**Crystals that contain carbon: Fermi velocity and density of states near the Fermi level**

Listed below are 7 crystals that contain carbon with their Fermi velocity and density of states near the Fermi level, as obtained from LDA+SOC calculations in GPAW 26.7.0. Relaxed structures from PBEsol served as input for the calculations reported here. The column for the mean atomic mass is derived from the chemical formula of each crystal.

```
crystal,mean Fermi velocity (×10⁵ m/s),mean atomic mass (u),DOS within 0.2 eV of the Fermi level (states/eV per atom)
TiNbC (P3m1),2.6,50.9,0.97
TiTaC2 (P4/mmm),6.8,63.2,0.30
TaNbC (P3m1),3.0,95.3,0.33
NbVC (P3m1),2.3,52.0,0.62
Hf2CN (R-3m),8.8,95.7,0.23
GeSn2C (Pmm2),7.2,80.5,0.33
Ta2SeC (Imm2),3.2,113.2,0.18
```

In general, a higher mean atomic mass goes with a lower density of states near the Fermi level in this table, although the relation does not hold for every pair. An exception to this tendency is TaNbC: its mean atomic mass is higher than that of TiTaC2 (95.3 u against 63.2 u), yet its density of states near the Fermi level is higher (0.33 states/eV per atom against 0.30 states/eV per atom).

Of all entries, TiNbC has the highest density of states near the Fermi level, at 0.97 states/eV per atom, and Ta2SeC the lowest, at 0.18 states/eV per atom. A mean density of states near the Fermi level of 0.64 states/eV per atom is obtained for the 3 crystals that contain niobium, compared with 0.26 states/eV per atom for the others.